## Table of effective electron mass and formation energy for crystals that contain boron

For 10 crystals that contain boron I calculated the effective electron mass and formation energy with PBE+D3(BJ) in VASP 6.6.1. The results are in the table that follows.

| crystal | structure | electron mass (mₑ) | formation energy (eV/atom) |
|---|---|---|---|
| CdB2I8 | P-3m1 | 0.7 | −0.283 |
| AlGa2B3N6 | P-6 | 0.5 | −0.678 |
| Al4B4SbAs3N4 | P-6m2 | 0.2 | −0.037 |
| NaBH8O7 | P-1 | 2.5 | −1.281 |
| AlIn2B3N6 | P-6 | 0.7 | −0.434 |
| Sc2AlB3N6 | P-6 | 1.2 | −0.897 |
| GaBPN | P-6m2 | 0.2 | −0.058 |
| AlB5N6 | R32 | 1.0 | −1.094 |
| CaB2I8 | P-3m1 | 0.4 | −0.579 |
| Al2GaB3N6 | Cm | 0.6 | −0.803 |

No crystal in the table exceeds Al4B4SbAs3N4 in formation energy (−0.037 eV/atom), and none falls below NaBH8O7 (−1.281 eV/atom). Formation energy and effective electron mass broadly move in opposite directions. Most crystals with a higher formation energy have a smaller effective electron mass. An example against the trend: CdB2I8 has a higher formation energy than AlGa2B3N6, −0.283 eV/atom compared with −0.678 eV/atom, and still a larger effective electron mass, 0.7 mₑ compared with 0.5 mₑ.